### Table of substitution energy, density of states near the Fermi level and distance to the site's neighbours for point defects in crystals that contain hafnium

Calculations with PBEsol in the unnamed plane-wave code gave the substitution energy, density of states near the Fermi level and distance to the site's neighbours listed here for 12 point defects in crystals that contain hafnium.

```
crystal,crystal structure,defect,substitution energy (eV),DOS within 0.4 eV of the Fermi level (states/eV per atom),mean distance to neighbours (Å)
Zr2Hf3Sn,Pmm2,"Sc-doped, cell of 24 atoms",0.0,0.935,3.13
Hf2Au,I4/mmm,"V-doped, −0.75% biaxial strain in the (001) plane, cell of 27 atoms",1.3,0.567,3.01
HfPt3,P6_3/mmc,"Y-doped, cell of 32 atoms",0.3,0.346,2.85
Hf2SiGeTe2,P-4m2,"Ta-doped, cell of 24 atoms",1.3,0.244,2.79
ZrHf3Mo2N6,R3,"Pb-doped, cell of 48 atoms",5.7,0.383,2.54
HfCo4Ge6,I-42m,"Sb-doped, cell of 33 atoms",1.1,0.552,2.40
HfTi7N4,Amm2,"S-doped, cell of 24 atoms",1.8,0.514,2.26
Zr2HfTi2N5,Cm,"B-doped, cell of 30 atoms",2.8,0.361,2.25
Zr3HfC4,Pm-3m,"V-doped, cell of 32 atoms",1.8,0.194,2.23
Hf2InN,P6_3/mmc,"W-doped, cell of 32 atoms",2.6,0.361,2.21
Hf8CN4,R-3m,"W-doped, cell of 52 atoms",2.0,0.433,2.18
Zr3Hf2NbN6,P3m1,"W-doped, cell of 48 atoms",2.3,0.294,2.18
```

Averaged over the 6 crystals that contain nitrogen, the distance to the site's neighbours is 2.27 Å. For the rest it is 2.73 Å. A larger distance to the site's neighbours is, as a rule, accompanied by a lower substitution energy. The tendency does not hold for Pb-doped ZrHf3Mo2N6 and V-doped Zr3HfC4. Although the distance to the site's neighbours of Pb-doped ZrHf3Mo2N6, 2.54 Å, is larger than that of V-doped Zr3HfC4, 2.23 Å, its substitution energy of 5.7 eV is higher than the 1.8 eV of V-doped Zr3HfC4.

The energies listed are for neutral defects. The pure elements serve as the source and sink of exchanged atoms.